# Surface energy and mean nearest-neighbour distance for a set of films with (10-11) faces

For 11 films with (10-11) faces, the surface energy and mean nearest-neighbour distance given here were calculated with PET-OMat-S, using UPET.

```
crystal,crystal structure,film,surface energy (J/m²),mean nearest-neighbour distance (Å)
CaSi2(10-11),R-3m,9.7 Å,0.921,2.60
BaCd2As2(10-11),P-3m1,10.6 Å,0.298,2.84
IrRu(10-11),R-3m,9.4 Å,2.771,2.62
Al2S3(10-11),R-3c,5.0 Å,0.348,2.25
Mo2N(10-11),R-3m,4.9 Å,1.957,2.05
LiFe6Ge4(10-11),R-3m,8.4 Å,1.462,2.44
NaIn2(10-11),P6/mmm,13.8 Å,0.284,3.14
AgAu4(10-11),R-3m,5.0 Å,0.785,2.80
GeSb2Te4(10-11),R-3m,3.7 Å,0.281,2.91
HfB2(10-11),P6/mmm,10.6 Å,2.724,2.01
MoB2(10-11),P6/mmm,8.2 Å,0.941,1.91
```

The surface energy and the mean nearest-neighbour distance tend to move in opposite directions: a higher surface energy usually comes with a smaller mean nearest-neighbour distance. For IrRu(10-11) (surface energy 2.771 J/m², mean nearest-neighbour distance 2.62 Å) and MoB2(10-11) (surface energy 0.941 J/m², mean nearest-neighbour distance 1.91 Å), the tendency fails: the higher surface energy belongs to IrRu(10-11), yet its mean nearest-neighbour distance is larger. CaSi2(10-11) and Al2S3(10-11) form a further exception. The surface energy of CaSi2(10-11) is higher (0.921 J/m² versus 0.348 J/m²), while its mean nearest-neighbour distance (2.60 Å) is larger than that of Al2S3(10-11) (2.25 Å). Although their surface energies are close (2.771 J/m² for IrRu(10-11), 2.724 J/m² for HfB2(10-11)), the mean nearest-neighbour distances of IrRu(10-11) and HfB2(10-11) differ clearly: 2.62 Å against 2.01 Å.